### Tabulated minimum direct gaps for crystals that contain potassium

For 6 crystals that contain potassium, the minimum direct gaps were calculated with HSEsol in VASP, and the results are collected in the following table. Prior to these calculations, the structures had been relaxed with PBEsol. The mean atomic mass given in the table is not a result of the calculations but follows directly from the formula.

| crystal | structure | minimum direct gap (eV) | mean atomic mass (u) |
|---|---|---|---|
| KLaTi2O6 | P4/mmm | 3.4 | 37.0 |
| KLaTi2O6 | Amm2 | 3.5 | 37.0 |
| KBr | rock salt | 5.6 | 59.5 |
| K2BiSbF12 | Cmmm | 5.2 | 39.8 |
| CsKPtF6 | F-43m | 5.0 | 53.5 |
| KTi2BiO6 | P4/mmm | 3.7 | 44.0 |

Crystals with a higher mean atomic mass tend to have a larger minimum direct gap as well. Comparison of CsKPtF6 with K2BiSbF12 shows a departure from this pattern. The mean atomic mass of CsKPtF6 is higher (53.5 u compared with 39.8 u), whereas its minimum direct gap is smaller (5.0 eV compared with 5.2 eV). Of all entries, the minimum direct gap of KBr is the largest, with 5.6 eV. The minimum direct gap of KLaTi2O6 (P4/mmm) is the smallest, with 3.4 eV.